The density of states near the Fermi level, degree of spin polarisation near the Fermi level and net spin moment per atom of 10 crystals that contain aluminium follow. They were calculated with GPAW, using LDA. The atomic positions and cells were relaxed with PBE before this step. The mass column needs no calculation. The formula fixes it.

```
crystal     structure  DOS within 0.2 eV of the Fermi level (states/eV per atom)  degree of spin polarisation (%)  mean atomic mass (u)  net moment per atom (μB)
Al2CoPt        P4/mmm                                                        0.5                             1.44                  77.0                     0.151
AlInCoCu         P4mm                                                        0.5                             5.14                  66.1                     0.083
Al4CoRhIr2     P4/mmm                                                        0.3                             9.76                  81.8                     0.034
MnAl2Cu        P4/mmm                                                        0.5                            14.72                  43.1                     0.518
Al2Cu3Ru3        R-3m                                                        0.9                            16.29                  68.5                     0.190
MnZnAlCu         P4mm                                                        0.4                            23.68                  52.7                     0.587
Y2Al3Fe          R-3m                                                        0.9                            25.79                  52.4                     0.308
MnAl           P4/mmm                                                        0.6                            38.80                  41.0                     1.123
AlCo             Pmm2                                                        1.0                            42.35                  43.0                     0.331
AlFe        CsCl type                                                        1.1                            69.38                  41.4                     0.332
```

The degree of spin polarisation near the Fermi level and the density of states near the Fermi level tend to rise together. A higher degree of spin polarisation near the Fermi level usually comes with a higher density of states near the Fermi level. An exception: Al4CoRhIr2 has a higher degree of spin polarisation near the Fermi level than Al2CoPt (9.76 % against 1.44 %). Its density of states near the Fermi level is lower all the same (0.3 states/eV per atom against 0.5 states/eV per atom). The highest density of states near the Fermi level belongs to AlFe, at 1.1 states/eV per atom. The lowest density of states near the Fermi level belongs to Al4CoRhIr2, at 0.3 states/eV per atom.

The calculations describe each crystal but not its preparation. Some of these crystals are purely theoretical.